## Density, band gap and mean nearest-neighbour distance of crystals of space group C2

Below are 13 crystals of space group C2 with their density, band gap and mean nearest-neighbour distance. The values come from PBEsol calculations run in VASP 6.6.1. The mean atomic mass is not a calculated result. It follows from the chemical formula.

| crystal | density (g/cm³) | mean atomic mass (u) | band gap (eV) | mean nearest-neighbour distance (Å) |
|---|---|---|---|---|
| LuY3Mg2 | 4.90 | 81.72 | 0.000 | 3.3398 |
| ZrHfTi4N6 | 7.44 | 45.44 | 0.000 | 2.1223 |
| MgZnHg2Se4 | 6.32 | 100.84 | 0.256 | 2.5490 |
| Zn2Sn2SbP3 | 4.99 | 72.86 | 0.273 | 2.4340 |
| Zn3Cd4HgTe8 | 6.10 | 116.70 | 0.595 | 2.6868 |
| Al2Ga2SbAs3 | 4.62 | 67.49 | 0.739 | 2.4796 |
| AlInCu2W4O16 | 7.93 | 52.51 | 0.807 | 1.8891 |
| Zn2Ga3InTe8 | 5.77 | 105.40 | 0.994 | 2.6490 |
| Al5As2P3 | 2.93 | 37.77 | 1.367 | 2.3878 |
| Cs3RbO4 | 4.64 | 68.52 | 1.720 | 2.1857 |
| TiSnO4 | 2.70 | 38.43 | 2.288 | 1.8610 |
| K2GeSnO4 | 4.09 | 41.69 | 2.452 | 2.0528 |
| KLiNb2O6 | 3.95 | 32.78 | 3.614 | 2.0232 |

At one end of the density column stands AlInCu2W4O16 with 7.93 g/cm³. At the other end stands TiSnO4 with 2.70 g/cm³. Crystals with a higher density tend to have a smaller band gap. Not every crystal fits. AlInCu2W4O16 has the higher density (7.93 g/cm³, against 4.90 g/cm³ for LuY3Mg2) but the larger band gap (0.807 eV, against 0.000 eV). The 3 crystals that contain tin have a mean density of 3.93 g/cm³. For the others, the mean is 5.46 g/cm³. Calculated band gaps from PBEsol are typically below the measured ones.